**Point defects in crystals that contain phosphorus: computed distance to the site's neighbours and change in volume per atom**

The table lists the distance to the site's neighbours and change in volume per atom of 11 point defects in crystals that contain phosphorus, which we calculate with GFN1-xTB in tblite.

```json
[
  {"crystal": "Al2AsP", "crystal structure": "Pm", "defect": "8.33% C", "mean distance to neighbours (Å)": 2.07, "change in volume (%)": -1.9},
  {"crystal": "Ga3As2P", "crystal structure": "P3m1", "defect": "N-doped, cell of 24 atoms", "mean distance to neighbours (Å)": 2.21, "change in volume (%)": -4.1},
  {"crystal": "Al7As5P2", "crystal structure": "R3m", "defect": "Be-doped, cell of 42 atoms", "mean distance to neighbours (Å)": 2.30, "change in volume (%)": -1.5},
  {"crystal": "Al5AsP4", "crystal structure": "R3m", "defect": "20% Ge", "mean distance to neighbours (Å)": 2.42, "change in volume (%)": 1.8},
  {"crystal": "In2AsP", "crystal structure": "P3m1", "defect": "25% Ge", "mean distance to neighbours (Å)": 2.47, "change in volume (%)": -4.9},
  {"crystal": "Ga2InP3", "crystal structure": "Cm", "defect": "As-doped, −3.6% biaxial strain in the (11-20) plane, cell of 24 atoms", "mean distance to neighbours (Å)": 2.48, "change in volume (%)": 0.2},
  {"crystal": "Al4As3P", "crystal structure": "P-43m", "defect": "Zn-doped, cell of 32 atoms", "mean distance to neighbours (Å)": 2.54, "change in volume (%)": 0.8},
  {"crystal": "Al4AsP3", "crystal structure": "P-4m2", "defect": "12.5% Ge, +1.5% biaxial strain in the (001) plane", "mean distance to neighbours (Å)": 2.60, "change in volume (%)": 0.8},
  {"crystal": "GaAlP2", "crystal structure": "R3m", "defect": "Te-doped, +4.5% biaxial strain in the (0001) plane, cell of 28 atoms", "mean distance to neighbours (Å)": 2.67, "change in volume (%)": 1.5},
  {"crystal": "In4As3P", "crystal structure": "Amm2", "defect": "25% Pb", "mean distance to neighbours (Å)": 2.74, "change in volume (%)": 5.7},
  {"crystal": "InP", "crystal structure": "wurtzite", "defect": "Sb-doped, cell of 36 atoms", "mean distance to neighbours (Å)": 2.78, "change in volume (%)": 1.1}
]
```

In4As3P with 25% Pb gives the largest change in volume per atom, 5.7 %. At the other end, In2AsP with 25% Ge gives −4.9 %. The table shows a tendency for the distance to the site's neighbours to increase with the change in volume per atom.

A case that does not fit is the comparison of Al5AsP4 with 20% Ge (change in volume per atom 1.8 %, distance to the site's neighbours 2.42 Å) with Al4AsP3 with 12.5% Ge (change in volume per atom 0.8 %, distance to the site's neighbours 2.60 Å), where the larger change in volume per atom is accompanied by a smaller distance to the site's neighbours. A further exception appears for Al2AsP with 8.33% C and In2AsP with 25% Ge. Although Al2AsP with 8.33% C has the larger change in volume per atom, with −1.9 % against −4.9 % for In2AsP with 25% Ge, the calculation gives Al2AsP with 8.33% C a distance to the site's neighbours of 2.07 Å, which is smaller than the 2.47 Å of In2AsP with 25% Ge.